Calculated band gap, surface energy and ionisation energy of films that contain oxygen

Below are the calculated band gap, surface energy and ionisation energy of 7 films that contain oxygen. All values come from PBEsol calculations in GPAW.

```
crystal         crystal structure    film  band gap (eV)  surface energy (J/m²)  ionisation energy (eV)
Cs2CuAuO2(010)               C2/m  11.6 Å            0.9                    0.2                   2.397
BiVO4(001)                 I4_1/a   8.7 Å            1.9                    0.5                   7.147
Bi4PClO4(010)                C2/m   3.8 Å            1.0                    0.5                   4.365
Zn2SO(010)                     Cm  10.4 Å            1.9                    0.5                   6.169
TaNbO5(010)                    Cm   9.6 Å            2.1                    0.8                   6.198
HfPbO3(001)                  Pnma  11.6 Å            2.1                    1.2                   5.380
SiO2(010)                  Pna2_1  14.1 Å            3.9                    2.0                   8.039
```

Crystals with a larger band gap mostly have a higher surface energy as well. The surface energy ranges from 0.2 J/m² for Cs2CuAuO2(010) to 2.0 J/m² for SiO2(010).